### Calculated defect formation energy and maximum gap near the Fermi level of selenium vacancies in crystals that contain sulfur

Below are the defect formation energy and maximum gap near the Fermi level of 16 selenium vacancies in crystals that contain sulfur. All values were calculated with PBE+D3(BJ) in GPAW.

```
crystal      crystal structure                                      defect  defect formation energy (eV)  max. gap near the Fermi level (eV)
Sb4Se3SI4                   Pm  Se vacancy (site 2 of 3), cell of 23 atoms                         1.510                               1.250
Ga2SeS                    P3m1  Se vacancy (site 1 of 4), cell of 47 atoms                         2.518                               0.575
W3MoSeS7                  P3m1                Se vacancy, cell of 47 atoms                         2.689                               0.485
WMoSeS3                   P3m1  Se vacancy (next to 3 W), cell of 35 atoms                         2.721                               0.578
Ga8Se7S                   P3m1  Se vacancy (site 7 of 7), cell of 47 atoms                         2.774                               0.366
Ga6In2Se5S3               P3m1  Se vacancy (site 5 of 5), cell of 47 atoms                         2.802                               0.503
Ga3InSe2S2                P3m1  Se vacancy (site 2 of 2), cell of 31 atoms                         2.856                               0.418
WSeS                     P-6m2                Se vacancy, cell of 23 atoms                         2.886                               0.687
WMo3Se4S4                 P3m1  Se vacancy (site 3 of 4), cell of 35 atoms                         2.913                               0.315
W3MoSe4S4                   Cm  Se vacancy (site 4 of 4), cell of 23 atoms                         2.976                               0.370
W3MoSe5S3                 P3m1  Se vacancy (site 5 of 5), cell of 35 atoms                         3.013                               0.275
W2Se3S                  Pmn2_1  Se vacancy (site 3 of 3), cell of 23 atoms                         3.033                               0.597
Mo4Se7S                     Pm  Se vacancy (site 2 of 7), cell of 23 atoms                         3.088                               0.278
ZrHf2Se2S4                C2/m                Se vacancy, cell of 26 atoms                         3.288                               1.014
HfSeS                     P3m1                Se vacancy, cell of 26 atoms                         3.445                               0.929
Hf3Se5S                     Cm  Se vacancy (site 2 of 5), cell of 26 atoms                         3.530                               0.819
```

No clear relation between defect formation energy and maximum gap near the Fermi level showed up in this table. Averaged over the 3 crystals that contain hafnium, the defect formation energy was 3.421 eV, compared with 2.752 eV for the others. Of all entries, the defect formation energy was highest for the Se vacancy in Hf3Se5S (3.530 eV) and lowest for the Se vacancy in Sb4Se3SI4 (1.510 eV).